**Computed values: band gap, ionisation energy and electron affinity of films with (11-20) faces**

This table holds calculated band gap, ionisation energy and electron affinity for 18 films with (11-20) faces. The method was PBEsol, run in SIESTA 5.4.2. The geometries come from an earlier relaxation with PBE.

| crystal | crystal structure | film | band gap (eV) | ionisation energy (eV) | electron affinity (eV) |
|---|---|---|---|---|---|
| YAl3N4(11-20) | P3m1 | 6.5 Å | 2.321 | 4.6 | 2.24 |
| YAlO3(11-20) | R-3c | 10.6 Å | 3.989 | 6.4 | 2.45 |
| MgScGaO4(11-20) | R3m | 6.7 Å | 3.130 | 5.8 | 2.68 |
| BN(11-20) | wurtzite | 8.9 Å | 3.769 | 6.7 | 2.93 |
| ScAlO3(11-20) | R3c | 7.7 Å | 3.637 | 6.6 | 2.95 |
| BeTe(11-20) | wurtzite | 12.0 Å | 2.441 | 5.5 | 3.04 |
| Zn4CdSeS4(11-20) | R3m | 3.9 Å | 2.947 | 6.3 | 3.31 |
| LiBC(11-20) | P6_3/mmc | 8.2 Å | 1.161 | 4.5 | 3.38 |
| Si2GeSn(11-20) | R3m | 8.2 Å, H-capped | 1.118 | 4.5 | 3.43 |
| ZnCdSeS(11-20) | P3m1 | 4.1 Å | 2.803 | 6.2 | 3.44 |
| KSbO3(11-20) | R-3 | 5.5 Å | 2.350 | 5.8 | 3.50 |
| BaMnO3(11-20) | P6_3/mmc | 5.8 Å | 0.294 | 3.8 | 3.53 |
| MgTiO3(11-20) | R-3 | 5.1 Å | 3.127 | 6.7 | 3.53 |
| GaInP2(11-20) | R3m | 4.1 Å | 1.921 | 5.5 | 3.59 |
| GaInSbAs(11-20) | R3m | 4.4 Å | 1.313 | 5.0 | 3.66 |
| Ga4As3P(11-20) | R3m | 8.0 Å | 1.135 | 5.0 | 3.87 |
| ZnSiN2(11-20) | P3m1 | 10.7 Å | 0.991 | 5.0 | 4.06 |
| AuGe2SbTe5(11-20) | P3m1 | 8.6 Å | 0.331 | 4.6 | 4.30 |

Of all the crystals here, YAlO3(11-20) has the largest band gap: 3.989 eV. At the other end sits BaMnO3(11-20), with 0.294 eV. On the whole, a crystal with a larger band gap also has a higher ionisation energy. This is a tendency, not a law. LiBC(11-20) is an exception. Its band gap is larger than that of ZnSiN2(11-20) (1.161 eV against 0.991 eV). Yet its ionisation energy is lower: 4.5 eV against 5.0 eV. A near match in band gap (2.321 eV for YAl3N4(11-20), 2.350 eV for KSbO3(11-20)) does not mean a near match in ionisation energy. Here it is 4.6 eV against 5.8 eV. For the 3 crystals that contain aluminium, the band gap averages 3.316 eV. For all the others it averages 1.922 eV.